This page collects calculated volume per atom and density for 8 crystals of four elements. The calculations used r2SCAN+rVV10 as implemented in VASP. Mean atomic masses come directly from the formulas, not from the calculations.

```
crystal             mean atomic mass (u)  volume per atom (Å³)  density (g/cm³)
TaWSe3S (P3m1)                    105.63                20.790            8.437
NbW2MoTe8 (P-6m2)                 131.44                26.192            8.334
Pd4SnTe5Se5 (P3m1)                105.15                23.237            7.514
Nb3WTe7S (Pm)                     115.65                25.655            7.486
Bi4AsTe4Br (C2/m)                 150.11                33.405            7.462
BaTi2PbO6 (Amm2)                   53.63                12.614            7.060
AlGaAg2S4 (I-4)                    55.09                21.051            4.345
AlB5SbN5 (Cm)                      22.74                13.522            2.792
```

Crystals with a larger volume per atom mostly have a higher mean atomic mass as well. Pd4SnTe5Se5 and TaWSe3S break the pattern. Pd4SnTe5Se5 has the larger volume per atom, 23.237 Å³ to 20.790 Å³, but its mean atomic mass is lower, 105.15 u to 105.63 u. Among the 4 crystals that contain tellurium, the volume per atom averages 27.122 Å³. The other crystals average 16.994 Å³. Of all entries, Bi4AsTe4Br reaches the largest volume per atom with 33.405 Å³, while BaTi2PbO6 stays at 12.614 Å³, the smallest value listed.